Formation energy and mean nearest-neighbour distance of crystals that contain nitrogen

Listed here are 20 crystals that contain nitrogen together with their formation energy and mean nearest-neighbour distance, each obtained from an rVV10 calculation in VASP 6.6.1.

| crystal | structure | formation energy (eV/atom) | mean nearest-neighbour distance (Å) |
|---|---|---|---|
| In4As3N | P-43m | -0.0183 | 2.4388 |
| WBrN | P-6m2 | 0.2151 | 2.4009 |
| In2PN | P-6m2 | 0.5765 | 2.3507 |
| Zr2TaNbN4 | Pmm2 | -1.4445 | 2.2509 |
| ZrHfN2F2 | P-4m2 | -2.4980 | 2.2492 |
| Hf2TaNbN4 | Pmm2 | -1.4332 | 2.2489 |
| HfTi3AlN3 | P-6m2 | -1.4751 | 2.2332 |
| Ti2TaNbN4 | Pmm2 | -1.4148 | 2.1818 |
| ZrHfN2 | R3m | -1.5290 | 2.1346 |
| Al2PN | P-6m2 | -0.0652 | 2.1134 |
| B2SbN | P-6m2 | 1.5871 | 1.9518 |
| ScAl3N4 | P-43m | -1.4889 | 1.9516 |
| ScB2N3 | P-6m2 | -0.3652 | 1.6788 |
| InB3As2N2 | Pmm2 | 0.3846 | 1.6787 |
| NiBN2 | P-6m2 | 0.2741 | 1.6493 |
| CoBN2 | P-6m2 | 0.1228 | 1.6384 |
| ScB2N3 | R32 | -0.9264 | 1.5610 |
| AlBN2 | C2/m | -0.9192 | 1.5415 |
| BN | Fmm2 | -1.3437 | 1.4525 |
| PbH22C16Br6N2F2 | P-1 | -0.3530 | 1.3430 |

No clear connection between the formation energy and the mean nearest-neighbour distance can be seen among these crystals. The series Ti2TaNbN4 2.1818 Å, Zr2TaNbN4 2.2509 Å, Hf2TaNbN4 2.2489 Å replaces one element by the next heavier one in its group, yet the mean nearest-neighbour distance does not change in one direction throughout. The mean nearest-neighbour distance is largest for In4As3N and smallest for PbH22C16Br6N2F2, with values of 2.4388 Å and 1.3430 Å.